Calculated elastic constant C33 and volume per atom of crystals that contain lithium

Listed below are the elastic constant C33 and volume per atom of 11 crystals that contain lithium. The numbers come from calculations with PET-OMat-S as the method and UPET as the code.

| crystal | structure | C33 (GPa) | volume per atom (Å³) |
|---|---|---|---|
| LiSbTe2 | R3m | 17 | 37.038 |
| NaLiAg2Se2 | P4mm | 57 | 20.887 |
| SrLiGaP2 | I-4m2 | 97 | 20.049 |
| LiCo4Bi2P | P4/mmm | 104 | 19.713 |
| Li6CoSn2 | P-62m | 87 | 17.871 |
| Li4NiHg2Sn | R3m | 81 | 16.826 |
| LiZnPO4 | I-4 | 88 | 12.300 |
| LiFe6Si4 | R-3m | 331 | 11.817 |
| Li4MoO4 | I4/m | 90 | 10.630 |
| Li2MnZnO4 | P-6m2 | 169 | 10.572 |
| Li4Cr3NiO8 | R-3m | 183 | 9.052 |

Crystals with a higher elastic constant C33 tend to have a smaller volume per atom. The tendency does not hold for SrLiGaP2 compared with Li4NiHg2Sn. With 97 GPa its elastic constant C33 is higher than the 81 GPa of Li4NiHg2Sn, while its volume per atom of 20.049 Å³ is larger than 16.826 Å³.